# Calculated volume per atom and minimum optical phonon frequency for crystals that contain oxygen

The following table gives volume per atom and minimum optical phonon frequency for 8 crystals that contain oxygen, as calculated by SevenNet at the SevenNet-0+D3(BJ) level.

| crystal | structure | volume per atom (Å³) | min. optical phonon at Γ (cm⁻¹) |
|---|---|---|---|
| ZnSnO2 | Imma | 15.95 | 43 |
| LiBiO2 | P-6m2 | 15.47 | -59 |
| ZrO2 | I4_1/amd | 14.72 | 131 |
| CaZr2PbO6 | P4/mmm | 14.42 | -204 |
| LiZr2BiO6 | P4/mmm | 14.03 | -248 |
| Sr2HfTiO6 | I4/m | 12.83 | -39 |
| SrSc2ZrO6 | P4/mmm | 12.69 | -297 |
| MgGa4CdO8 | F-43m | 11.19 | 119 |

There is no evident relation between volume per atom and minimum optical phonon frequency among these crystals. For Sr2HfTiO6 and SrSc2ZrO6, volume per atom is nearly the same, 12.83 Å³ and 12.69 Å³. Minimum optical phonon frequency, at -39 cm⁻¹ and -297 cm⁻¹, is clearly different. Of all entries, ZnSnO2 has the largest volume per atom, at 15.95 Å³, and MgGa4CdO8 the smallest, at 11.19 Å³.

Negative values in the phonon frequency table denote imaginary frequencies. A structure with an imaginary frequency is not stable in the given form. The data say nothing about whether the crystals can be prepared. Some of them are purely hypothetical.